Computed lattice parameter c and volume per atom of crystals of the NiAs type

For each of 10 crystals of the NiAs type, the lattice parameter c and volume per atom were calculated with SCAN in GPAW and entered in the table below.

| crystal | c (Å) | volume per atom (Å³) |
|---|---|---|
| PbTe | 7.895 | 34.7 |
| BaPt | 5.363 | 30.3 |
| PtBi | 5.469 | 22.3 |
| PdSb | 5.633 | 20.3 |
| AlAs | 5.893 | 18.0 |
| SiGe | 5.772 | 17.7 |
| LiCl | 6.520 | 17.7 |
| NiSe | 5.206 | 15.0 |
| BeSe | 5.536 | 14.8 |
| NbN | 5.838 | 10.8 |

The lattice parameter c ranges from 5.206 Å for NiSe to 7.895 Å for PbTe. Between lattice parameter c and volume per atom the table reveals no consistent trend.